## Longitudinal speed of sound and Debye temperature for crystals of space group P-6m2 that contain aluminium

Below are 9 crystals of space group P-6m2 that contain aluminium with their longitudinal speed of sound and Debye temperature. Each value was computed in the unnamed code at the PBEsol level.

| crystal | longitudinal speed of sound (km/s) | elastic Debye temperature (K) |
|---|---|---|
| AlGaIn2O6 | 7.0 | 542 |
| Sc3AlN4 | 8.7 | 654 |
| Al3Cd | 4.8 | 296 |
| TaAlMoC | 6.3 | 509 |
| LuSc2AlO6 | 7.0 | 511 |
| AlGaIn2Se6 | 4.1 | 219 |
| ThLuAl6 | 5.0 | 346 |
| NbAlC2 | 8.5 | 739 |
| AlGaIn2S6 | 5.4 | 327 |

The Debye temperature spans from 219 K for AlGaIn2Se6 to 739 K for NbAlC2. A higher Debye temperature usually goes with a higher longitudinal speed of sound in this table.

Not all pairs follow the trend. ThLuAl6 has a higher Debye temperature than AlGaIn2S6 (346 K vs. 327 K). Its longitudinal speed of sound is lower, though: 5.0 km/s vs. 5.4 km/s. One element changes down a group: AlGaIn2O6 542 K, AlGaIn2S6 327 K, AlGaIn2Se6 219 K. The Debye temperature falls at each step.